UPET was used with PET-OMat-S to calculate the mean nearest-neighbour distance and surface energy of the 9 films with (001) faces that contain silicon tabulated below.

```
crystal        crystal structure    film  mean nearest-neighbour distance (Å)  surface energy (J/m²)
HfSi(001)                   Pnma  12.9 Å                                2.572                   2.21
FePtSi2(001)                P2_1   9.3 Å                                2.308                   1.35
ZrSi2(001)                  Cmcm   9.2 Å                                2.550                   1.53
CoIrSiGe(001)               P2_1  14.1 Å                                2.347                   1.63
NiPdSi2(001)              P2_1/m   5.9 Å                                2.294                   1.39
ZrTiSi4(001)                C2/m   7.2 Å                                2.505                   1.56
NiRuSi2(001)                P2_1  13.7 Å                                2.369                   1.79
SiGeO4(001)                 P2_1  14.1 Å                                1.654                   1.41
W2MoSi6(001)                C222  19.9 Å                                2.527                   1.63
```

There is a broad tendency for a larger mean nearest-neighbour distance to go with a higher surface energy. ZrSi2(001) and NiRuSi2(001) go against this tendency. The mean nearest-neighbour distance of ZrSi2(001) is larger (2.550 Å compared with 2.369 Å), but its surface energy, at 1.53 J/m², is lower than the 1.79 J/m² of NiRuSi2(001). At 2.21 J/m², the surface energy of HfSi(001) is the highest in the table, whereas that of FePtSi2(001), at 1.35 J/m², is the lowest.